Crystals that contain boron: calculated density and volume per atom

The table below lists the density and volume per atom of 12 crystals that contain boron, calculated with r2SCAN+D3(BJ) in GPAW 26.7.0. Unlike the other columns, the mean atomic mass comes from the formula alone, not from the calculations.

```
crystal	structure	density (g/cm³)	volume per atom (Å³)	mean atomic mass (u)
B4PN3	P-43m	3.3	7.27	15
MgCdB4H16	Cmm2	1.7	8.69	9
AlB7N8	P-6m2	2.3	9.81	13
InB5N6	P-62m	3.5	9.89	21
CaB6	Pm-3m	2.5	10.01	15
SrB6	Pm-3m	3.5	10.40	22
RbBe2BO3F2	R32	3.1	12.10	22
Al3B3As2N4	P3m1	3.4	12.97	27
Ga3BP3N	Amm2	4.3	15.69	41
InB2As2P	P3m1	5.1	17.09	53
InB7P8	Pmm2	2.6	17.69	27
Na6B2Se5S	P1	3.1	22.11	42
```

Where the mean atomic mass is higher, the volume per atom is usually larger too. The rule does not hold for every pair. Although B4PN3 has the higher mean atomic mass (15 u, compared with 13 u for AlB7N8), its volume per atom of 7.27 Å³ is smaller than the 9.81 Å³ of AlB7N8. The largest volume per atom in the table, 22.11 Å³, is found for Na6B2Se5S. At the other end, B4PN3 has the smallest volume per atom, 7.27 Å³.